**The electron affinity, mean nearest-neighbour distance, ionisation energy and minimum direct gap of films that contain germanium**

For this exercise, the electron affinity, mean nearest-neighbour distance, ionisation energy and minimum direct gap of 21 films that contain germanium were calculated with PBEsol, using GPAW 26.7.0, and collected in the table below.

```
crystal          crystal structure                     film  electron affinity (eV)  mean nearest-neighbour distance (Å)  ionisation energy (eV)  minimum direct gap (eV)
Ca4SiGe(101)                P4/mmm                    4.1 Å                     2.2                               3.0731                     2.8                      0.7
Mg2Ge3O8(100)                    –  10 Å, Mg at the surface                     2.3                               1.8993                     5.5                      3.4
Mg2Ge(111)            antifluorite                    3.7 Å                     2.9                               2.7160                     3.5                      0.6
HfGeO4(001)                   P2/c                    9.9 Å                     3.2                               1.9184                     5.8                      2.6
GeSnTeS(11-20)                 R3m                    4.1 Å                     3.9                               2.5587                     4.9                      1.3
GeSnPCl(11-20)                 R3m                    3.9 Å                     3.9                               2.5308                     4.5                      1.2
Ge2SnSe3(11-20)               P3m1                    8.0 Å                     4.1                               2.6097                     4.8                      0.8
GeSn2C(11-20)                  R3m                    5.9 Å                     4.2                               2.1879                     4.4                      0.4
GeTe(11-20)                    R3m                   22.9 Å                     4.2                               2.7731                     4.6                      0.4
GeSnTe2(010)                    Cm                    6.5 Å                     4.3                               2.7525                     4.5                      0.5
Si3Ge2C(100)                  Imm2                    3.6 Å                     4.3                               1.9890                     5.0                      1.3
Si5Ge2C3(100)                   C2                   11.4 Å                     4.3                               2.0133                     4.6                      0.4
MgGeP2(110)                  I-42d                    4.1 Å                     4.3                               2.2927                     5.6                      1.4
Si2GeC(100)                 Pmn2_1                    6.8 Å                     4.5                               1.9811                     4.9                      0.8
Si6Ge3C(010)                    Cm                    7.5 Å                     4.6                               2.1947                     4.7                      0.3
GeSe2(110)                   I-42d                   12.2 Å                     4.7                               2.3255                     6.1                      1.5
Si3GeC2(100)                  Imm2                    8.0 Å                     5.0                               1.9540                     5.2                      0.3
Ge3N4(0001)                      –    8 Å, N at the surface                     5.2                               1.8121                     6.0                      0.8
SiGeO4(001)                     C2                   12.7 Å                     5.3                               1.6582                     8.2                      2.9
GeSnO4(010)                      –    7 Å, O at the surface                     6.4                               1.8833                     7.5                      1.2
GeO2(100)                     Pbcn                    8.6 Å                     6.6                               1.8454                     8.4                      1.9
```

As a rule, though not without exceptions, the crystals with the higher ionisation energy were also those with the larger minimum direct gap. This did not hold for Si3GeC2(100) and GeSnPCl(11-20). Although the ionisation energy was higher for Si3GeC2(100) (5.2 eV) than for GeSnPCl(11-20) (4.5 eV), the minimum direct gap of Si3GeC2(100) (0.3 eV) was smaller than that of GeSnPCl(11-20) (1.2 eV). The 5 crystals that contain oxygen had a mean minimum direct gap of 2.4 eV, against 0.8 eV for the rest.